The table lists the lattice parameter a and band gap of 12 crystals of space group Cmmm that contain fluorine, calculated with PBEsol in SIESTA. Measured band gaps are usually larger than those obtained with PBEsol.

| crystal | a (Å) | band gap (eV) |
|---|---|---|
| Na2YTe2F | 8.280 | 0.79 |
| Ca3PbF8 | 7.857 | 5.02 |
| Na2YSe2F | 7.559 | 1.16 |
| Ca3MgF8 | 7.479 | 6.58 |
| RbKAl2F8 | 7.199 | 7.00 |
| ZnCdF4 | 6.918 | 3.14 |
| CaZnF4 | 6.868 | 5.20 |
| FeNiF4 | 6.607 | 0.00 |
| CrNF | 6.250 | 0.00 |
| MnCrN2F2 | 6.232 | 0.00 |
| Na2AgF4 | 6.015 | 0.00 |
| Li2AgF4 | 5.950 | 0.00 |

There is a tendency for the band gap to be larger where the lattice parameter a is larger. A departure from this pattern appears for Na2YTe2F and RbKAl2F8. The lattice parameter a is larger for Na2YTe2F (8.280 Å) than for RbKAl2F8 (7.199 Å), yet the band gap is smaller for Na2YTe2F (0.79 eV) than for RbKAl2F8 (7.00 eV). Across the table, the lattice parameter a spans from 5.950 Å for Li2AgF4 up to 8.280 Å for Na2YTe2F. A similar lattice parameter a does not guarantee a similar band gap. Na2YSe2F and Ca3MgF8 have a lattice parameter a of 7.559 Å and 7.479 Å but a band gap of 1.16 eV and 6.58 eV.